## Table of maximum zone-centre phonon frequency without LO shift and elastic constant C11 for crystals that contain chromium

The table holds calculated maximum zone-centre phonon frequency without LO shift and elastic constant C11. It covers 10 crystals that contain chromium. The calculations used MACE-MPA-0 in MACE. A calculated result says nothing about synthesis. Some of these crystals are known only on paper.

```
crystal,structure,"max. phonon at Γ, no LO shift (cm⁻¹)",C11 (GPa)
CrMoC2,P-3m1,654,626.9
Ta5Cr5N12,P321,581,342.6
Cr3Ga2Fe3C2,P-4m2,550,311.4
HfCr2N3,I4/mmm,434,358.3
CrMoC2,P4/mmm,391,503.2
CrAl5,P6_322,301,153.1
CsCrS2,R-3m,297,98.5
LiCrAsCl,P3m1,273,68.1
CrFe2Co2Ni7,P-4m2,262,304.0
ZrCrRu2,P4/mmm,239,264.8
```

As a rule, the elastic constant C11 is higher where the maximum zone-centre phonon frequency without LO shift is higher. The rule is not strict. Compare Ta5Cr5N12 and CrMoC2 (P4/mmm). The maximum zone-centre phonon frequency without LO shift of Ta5Cr5N12 is higher: 581 cm⁻¹ against 391 cm⁻¹. But its elastic constant C11 is lower: 342.6 GPa against 503.2 GPa. Of the crystals listed, 3 contain carbon. Mean maximum zone-centre phonon frequency without LO shift: 532 cm⁻¹. Mean for the remainder: 341 cm⁻¹. Of all entries, CrMoC2 (P-3m1) has the highest maximum zone-centre phonon frequency without LO shift: 654 cm⁻¹. At the other end is ZrCrRu2, with 239 cm⁻¹.